**Degree of spin polarisation near the Fermi level, maximum atomic spin moment and density of states near the Fermi level of crystals of three elements**

Listed are 10 crystals of three elements and their degree of spin polarisation near the Fermi level, maximum atomic spin moment and density of states near the Fermi level. The calculations used LDA and were carried out in VASP 6.6.1. The structures come from an earlier relaxation with PBEsol. The mean atomic mass is given for reference. It is derived from the formula, not computed.

```
crystal    structure  mean atomic mass (u)  degree of spin polarisation (%)  max. spin moment of an atom (μB)  DOS within 0.2 eV of the Fermi level (states/eV per atom)
TiMnSi2       Pmn2_1                 39.74                             35.7                             0.802                                                        0.7
Mn3Fe3Co2      P-4m2                 56.28                             37.6                             2.361                                                        1.2
V2FeO6          C2/m                 28.19                            100.0                             3.424                                                        0.5
Fe3TeO6           R3                 39.11                             55.4                             3.492                                                        0.7
TiCrN2          R-3m                 31.97                              4.9                             2.009                                                        0.5
Fe2CoPt2        I4mm                112.16                             37.0                             2.793                                                        1.0
MnFe4Co3       Im-3m                 56.89                              0.5                             2.426                                                        1.0
MgFeO3           R-3                 25.63                            100.0                             1.657                                                        0.6
MgMnGe        P4/nmm                 50.62                              5.0                             1.808                                                        0.6
CoNi6Pt         Pmm2                 75.77                             73.3                             1.785                                                        1.5
```

Taken as a group, the 4 crystals that contain cobalt have a mean density of states near the Fermi level of 1.2 states/eV per atom. The remaining crystals have a mean of 0.6 states/eV per atom. Where the mean atomic mass is higher, the density of states near the Fermi level is mostly higher too. Compare TiCrN2 with MgFeO3. With 31.97 u against 25.63 u, TiCrN2 has the higher mean atomic mass. Its density of states near the Fermi level, however, is lower, at 0.5 states/eV per atom against 0.6 states/eV per atom. MgMnGe and Fe3TeO6 also go against the tendency. MgMnGe has the higher mean atomic mass (50.62 u against 39.11 u), yet its density of states near the Fermi level is lower than that of Fe3TeO6: 0.6 states/eV per atom against 0.7 states/eV per atom.